# Table of densities of states near the Fermi level: crystals of space group Cmmm

This table holds the densities of states near the Fermi level of 13 crystals of space group Cmmm, calculated with PBE in VASP. I did not relax the structures with the method used for these numbers. They were relaxed with PBEsol first. The mean atomic mass column comes straight from the formula, not from the calculations.

```
crystal    mean atomic mass (u)  DOS within 0.2 eV of the Fermi level (states/eV per atom)
TaHg2                    194.04                                                       0.43
TaCd2                    135.26                                                       0.40
GaIn3Te4                 115.57                                                       0.43
NbWSe4                    98.77                                                       0.69
ZrHf2WN4                  86.01                                                       0.33
Hf3NbN4                   85.55                                                       0.36
ZrHfV4Co4                 70.92                                                       0.82
PtRuS4                    70.73                                                       0.89
NbWO4                     56.79                                                       0.48
ZrSnS4                    56.36                                                       0.08
Nb4CN3                    53.21                                                       0.42
ScTi3C4                   29.58                                                       0.27
FeCuH4                    20.57                                                       0.43
```

I get the highest density of states near the Fermi level for PtRuS4, at 0.89 states/eV per atom, and the lowest density of states near the Fermi level for ZrSnS4, at 0.08 states/eV per atom. I see no clear relation between density of states near the Fermi level and mean atomic mass in this table.